Calculations with PBEsol in the unnamed code gave the mean nearest-neighbour distance, degree of spin polarisation near the Fermi level, density and lattice parameter b of 11 crystals of space group Pmmm that contain cobalt shown in the table.

```
crystal      mean nearest-neighbour distance (Å)  degree of spin polarisation (%)  density (g/cm³)   b (Å)
Lu2FeCoC2                                  1.993                             22.7              9.8  3.6031
CoCuPt2                                    2.618                             56.6             16.2  3.5843
MnFeCo2                                    2.408                             21.0              9.4  3.4429
ScCoH2                                     1.720                              0.0              4.9  3.2317
Fe2CoNi4Pd                                 2.469                             56.8              9.5  3.6049
Cd2Co3Ni3N2                                2.042                             35.3              9.2  3.7904
CoNiPd4Sn2                                 2.680                             73.9             11.1  3.9251
FeCo2Pd                                    2.454                             65.7              9.8  3.4756
MnCo3Pd2Pt2                                2.562                             29.9             13.4  3.7598
Fe2Co3Ni3                                  2.451                             54.0              9.1  3.5087
FeCo2Ni                                    2.458                             66.6              9.1  3.4716
```

Among the crystals listed, degree of spin polarisation near the Fermi level is highest for CoNiPd4Sn2 and lowest for ScCoH2, with 73.9 % and 0.0 % respectively. In most cases, the larger the mean nearest-neighbour distance, the higher the degree of spin polarisation near the Fermi level. One exception: mean nearest-neighbour distance is 2.618 Å for CoCuPt2 and 2.458 Å for FeCo2Ni, while degree of spin polarisation near the Fermi level is 56.6 % for CoCuPt2 and 66.6 % for FeCo2Ni, so the degree of spin polarisation near the Fermi level of CoCuPt2 is lower despite its larger mean nearest-neighbour distance. Mean degree of spin polarisation near the Fermi level: 57.3 % for the 5 crystals that contain nickel, 32.6 % for the rest. These calculations do not show whether all of these crystals can be made. Some exist only on paper.